## Results for crystals of space group Fm-3m, minimum direct gaps

With SCAN in VASP 6.6.1, the minimum direct gaps were calculated for 11 crystals of space group Fm-3m. The results are listed in the table. The crystal structures were relaxed beforehand with PBEsol. This is a different method. The column of mean atomic mass comes from the formula, not from the calculations. The calculations leave open whether all of these crystals can be made. Some are known only on paper.

| crystal | minimum direct gap (eV) | mean atomic mass (u) |
|---|---|---|
| Cs2ZrI6 | 2.1 | 124 |
| K2CuBiI6 | 1.3 | 111 |
| Cs2TlBiCl6 | 2.1 | 89 |
| LaNbPb2O6 | 1.9 | 74 |
| K2TlBiCl6 | 2.1 | 70 |
| YNbPb2O6 | 2.6 | 69 |
| ScNbPb2O6 | 2.9 | 65 |
| Li2TlBiCl6 | 1.9 | 64 |
| Cs2LiGaCl6 | 3.1 | 56 |
| Rb2PdCl6 | 1.5 | 54 |
| GeAsO3 | 0.8 | 39 |

At the top of the range in minimum direct gap stands Cs2LiGaCl6, with 3.1 eV. At the bottom stands GeAsO3, with 0.8 eV. The minimum direct gap and the mean atomic mass are not related in any clear way here. Of these crystals, 3 contain lead. Their mean minimum direct gap is 2.5 eV. For the others, it is 1.9 eV. For ScNbPb2O6 2.9 eV, YNbPb2O6 2.6 eV, LaNbPb2O6 1.9 eV, a single element moves down its group. Each step lowers the minimum direct gap.